The table lists minimum direct gap and effective hole mass for 7 crystals that contain arsenic. All values were calculated at the WC level with PySCF. The calculations use structures previously relaxed with PBEsol.

```
crystal       structure  minimum direct gap (eV)  hole mass (mₑ)
BaCaLi2As2        P-3m1                     0.85            0.16
Al2SbAs           P-4m2                     0.59            0.18
Al3Sb2As           P3m1                     0.39            0.18
AlAs        zinc blende                     1.93            0.23
Al2AsP              R3m                     2.13            0.27
Tl3AsS3             R3m                     0.65            0.35
CsSr2AsCl2        P-6m2                     0.49            0.97
```

Across the listed crystals, effective hole mass and minimum direct gap vary without a clear connection.